Calculated density, maximum zone-centre phonon frequency without LO shift and bulk modulus of crystals of space group C222 that contain tin

The density, maximum zone-centre phonon frequency without LO shift and bulk modulus of 8 crystals of space group C222 that contain tin were calculated with PET-OMat-S by means of UPET 0.3.1. The values are reported in the table below.

| crystal | density (g/cm³) | max. phonon at Γ, no LO shift (cm⁻¹) | bulk modulus (GPa) |
|---|---|---|---|
| Si2Ge3Sn | 4.47 | 372 | 60 |
| Si11Sn | 3.59 | 348 | 90 |
| ZnCoSn8 | 7.31 | 184 | 48 |
| ZnNiSn8 | 7.21 | 175 | 47 |
| NiCuSn8 | 7.37 | 174 | 43 |
| NiPdSn8 | 7.63 | 169 | 49 |
| NiAgSn8 | 7.38 | 167 | 45 |
| NiAuSn8 | 8.01 | 166 | 49 |

The density ranges from 3.59 g/cm³ for Si11Sn to 8.01 g/cm³ for NiAuSn8. The density tends to be lower where the maximum zone-centre phonon frequency without LO shift is higher.

The tendency does not hold for Si2Ge3Sn and Si11Sn. Here Si2Ge3Sn has the higher maximum zone-centre phonon frequency without LO shift (372 cm⁻¹, against 348 cm⁻¹ for Si11Sn), but its density, 4.47 g/cm³, is higher than the 3.59 g/cm³ found for Si11Sn. In the series NiCuSn8 7.37 g/cm³, NiAgSn8 7.38 g/cm³, NiAuSn8 8.01 g/cm³, in which a single element is replaced by the next one down its group, the density rises at each step.